## Calculated volume per atom and density of crystals that contain oxygen

The volume per atom and density of 15 crystals that contain oxygen were calculated with revPBE in VASP, and the results are collected in the following table.

| crystal | structure | volume per atom (Å³) | density (g/cm³) |
|---|---|---|---|
| HfO2 | fluorite | 11.0 | 10.6 |
| PbO2 | fluorite | 13.5 | 9.8 |
| RhO2 | fluorite | 10.0 | 7.4 |
| CoO | WC type | 9.7 | 6.4 |
| CoO | rock salt | 9.8 | 6.4 |
| BaZrO3 | cubic perovskite | 15.5 | 5.9 |
| Fe2O3 | R-3c | 9.0 | 5.9 |
| Cu2O | Pn-3m | 13.7 | 5.8 |
| CuO | P4_2/mmc | 11.6 | 5.7 |
| Sr3SnO | Pm-3m | 28.6 | 4.6 |
| Al2O3 | R-3c | 8.9 | 3.8 |
| MgO | rock salt | 9.8 | 3.4 |
| MgO2 | Pa-3 | 10.0 | 3.1 |
| BPO4 | I-4 | 11.3 | 2.6 |
| SiO2 | P4_12_12 | 15.8 | 2.1 |

Density and volume per atom do not appear to be related in any clear way here. The relation used here is that density is mean atomic mass divided by volume per atom. The factor 1.6605 converts from u/Å³ to g/cm³.